### Calculated net spin moment per atom and lattice parameter a for crystals of the Cu3Au type

The table lists 12 crystals of the Cu3Au type together with their net spin moment per atom and lattice parameter a. All values were calculated with revTPSS in VASP 6.6.1.

| crystal | net moment per atom (μB) | a (Å) |
|---|---|---|
| Ni3Pt | 0.638 | 3.5995 |
| MnCu3 | 0.996 | 3.6320 |
| MnPt3 | 1.067 | 3.8769 |
| MnAg3 | 1.090 | 4.0364 |
| MnAu3 | 1.118 | 4.0498 |
| FeNi3 | 1.215 | 3.4882 |
| MnNi3 | 1.232 | 3.5114 |
| Fe3Si | 1.566 | 3.5336 |
| Fe3Ge | 1.603 | 3.5858 |
| GaFe3 | 1.751 | 3.6030 |
| Fe3Sn | 1.759 | 3.7630 |
| Fe3As | 1.953 | 3.6488 |

The net spin moment per atom and the lattice parameter a show no clear relation in this table. The largest lattice parameter a in this set belongs to MnAu3, and the smallest lattice parameter a belongs to FeNi3. Their values are 4.0498 Å and 3.4882 Å. Of the crystals in the table, 5 contain manganese. These have a mean lattice parameter a of 3.8213 Å. The other crystals have a mean of 3.6031 Å.